Calculations with PBEsol in VASP 6.6.1 supply the volume per atom, formation energy and band gap of 9 crystals of space group Fm-3m, and these values make up the table below. The mean atomic mass requires no calculation of the kind described above, since it is fixed by the formula.

```
crystal	volume per atom (Å³)	formation energy (eV/atom)	band gap (eV)	mean atomic mass (u)
K2AuAsCl6	26.2	-1.0815	0.00	56.28
Sr2NiMoSe6	23.2	-0.7091	0.00	80.37
LaYTi2Se6	23.2	-1.1749	0.00	79.74
SrCaZr2O6	14.0	-3.2945	3.28	40.61
KLaHf2O6	13.6	-3.3055	2.81	63.10
K2TaSbO6	12.6	-2.2223	2.55	47.69
Ba2AlRuO6	12.1	-2.4039	0.00	49.87
YF3	10.4	-3.8822	5.81	36.48
Li2MgZnH6	9.6	-0.0696	0.52	10.96
```

- Among these crystals, K2AuAsCl6 has the largest volume per atom and Li2MgZnH6 the smallest.
- A general tendency may be observed here: the larger the volume per atom, the higher, as a rule, the mean atomic mass.
- Consider, as a counterexample, SrCaZr2O6 and Ba2AlRuO6. The volume per atom is 14.0 Å³ for SrCaZr2O6 and 12.1 Å³ for Ba2AlRuO6, whereas the mean atomic mass is 40.61 u and 49.87 u, so the mean atomic mass of SrCaZr2O6 is lower despite its larger volume per atom.
- The mean volume per atom is 13.1 Å³ among the 4 crystals that contain oxygen and 18.5 Å³ among the rest.